### Calculated values for crystals of space group Pm, longitudinal speed of sound, mean nearest-neighbour distance, shear modulus and density

Using SevenNet-l3i5 in SevenNet, we computed the longitudinal speed of sound, mean nearest-neighbour distance, shear modulus and density of 9 crystals of space group Pm. The table summarizes what came out.

```json
[
  {"crystal": "BaNa4SrCd2Sb4", "longitudinal speed of sound (km/s)": 2.733, "mean nearest-neighbour distance (Å)": 3.1305, "shear modulus (GPa)": 6.50, "density (g/cm³)": 4.60},
  {"crystal": "Mg3CdCo2Te6", "longitudinal speed of sound (km/s)": 3.047, "mean nearest-neighbour distance (Å)": 2.6661, "shear modulus (GPa)": 8.58, "density (g/cm³)": 4.84},
  {"crystal": "Ga4In2SbAs4P", "longitudinal speed of sound (km/s)": 4.178, "mean nearest-neighbour distance (Å)": 2.4990, "shear modulus (GPa)": 27.22, "density (g/cm³)": 5.10},
  {"crystal": "NiPt4W2Si5", "longitudinal speed of sound (km/s)": 4.404, "mean nearest-neighbour distance (Å)": 2.4359, "shear modulus (GPa)": 41.49, "density (g/cm³)": 12.50},
  {"crystal": "Al5GaSb3As3", "longitudinal speed of sound (km/s)": 4.660, "mean nearest-neighbour distance (Å)": 2.5643, "shear modulus (GPa)": 23.10, "density (g/cm³)": 4.05},
  {"crystal": "Zr4PdPt3Si4", "longitudinal speed of sound (km/s)": 5.104, "mean nearest-neighbour distance (Å)": 2.5896, "shear modulus (GPa)": 59.09, "density (g/cm³)": 9.72},
  {"crystal": "Co2Ni2SiGe3", "longitudinal speed of sound (km/s)": 5.296, "mean nearest-neighbour distance (Å)": 2.3270, "shear modulus (GPa)": 40.63, "density (g/cm³)": 7.66},
  {"crystal": "Ni3IrSi4", "longitudinal speed of sound (km/s)": 5.628, "mean nearest-neighbour distance (Å)": 2.3176, "shear modulus (GPa)": 49.70, "density (g/cm³)": 7.75},
  {"crystal": "NiPd3Ru2Si3", "longitudinal speed of sound (km/s)": 5.630, "mean nearest-neighbour distance (Å)": 2.4081, "shear modulus (GPa)": 49.43, "density (g/cm³)": 8.94}
]
```

The shear modulus spans a range from 6.50 GPa for BaNa4SrCd2Sb4 up to 59.09 GPa for Zr4PdPt3Si4. The table shows a positive tendency between shear modulus and density. A higher shear modulus mostly comes with a higher density. Ni3IrSi4 and NiPt4W2Si5 go against this tendency. The shear modulus of Ni3IrSi4 (49.70 GPa) is higher than that of NiPt4W2Si5 (41.49 GPa), yet its density (7.75 g/cm³) is lower than the density of NiPt4W2Si5 (12.50 g/cm³). The 5 crystals that contain silicon have a mean shear modulus of 48.07 GPa. The others average 16.35 GPa.